**Transverse speed of sound, elastic constant C11 and volume per atom across crystals of space group I-4m2 that contain arsenic**

Here we have 18 crystals of space group I-4m2 that contain arsenic, and for each one the table lists the transverse speed of sound, elastic constant C11 and volume per atom, all calculated with PBEsol in VASP.

```
crystal      transverse speed of sound (km/s)  C11 (GPa)  volume per atom (Å³)
In3SbAs2                                  2.0       87.3                30.335
In5SbAs4                                  2.1       90.6                29.479
In2CuAsTe2                                1.9       86.6                29.186
GaIn2SbAs2                                2.2       92.3                28.294
Ga2InSbAs2                                2.4      105.2                26.468
Ga3In2SbAs4                               2.3      102.9                25.973
GaIn2As2P                                 2.5      111.5                25.380
AlGa2SbAs2                                2.7      120.4                24.660
Ga2InAs2P                                 2.7      126.3                23.490
In3As2N                                   2.1      118.8                23.277
Ga2InAsP2                                 2.9      135.3                22.655
In2BAs2P                                  2.5      114.3                21.868
Al5As2P3                                  3.8      147.7                21.415
Al2GaAsP2                                 3.6      150.8                21.144
AlGa2As2N                                 3.0      162.6                18.405
Ga3As2N                                   2.9      164.3                18.333
Al3As2N                                   3.5      178.9                17.695
Al4GaAs3N2                                3.5      182.7                17.164
```

Broadly, crystals with a higher transverse speed of sound also have a higher elastic constant C11, though not every pair follows this. Take Ga2InSbAs2 and In3As2N, though. The transverse speed of sound of Ga2InSbAs2 is higher, 2.4 km/s to 2.1 km/s, but its elastic constant C11, at 105.2 GPa, is lower than the 118.8 GPa of In3As2N. If we look down the transverse speed of sound column, Al5As2P3 has the highest transverse speed of sound, 3.8 km/s, while In2CuAsTe2 has the lowest transverse speed of sound, 1.9 km/s. Look at this series, where one element moves down its group and nothing else changes: Al3As2N 3.5 km/s, Ga3As2N 2.9 km/s, In3As2N 2.1 km/s. The transverse speed of sound goes down every time. Split the table into the 6 crystals that contain aluminium and the others, and the mean transverse speed of sound is 3.4 km/s for the first group and 2.4 km/s for the second.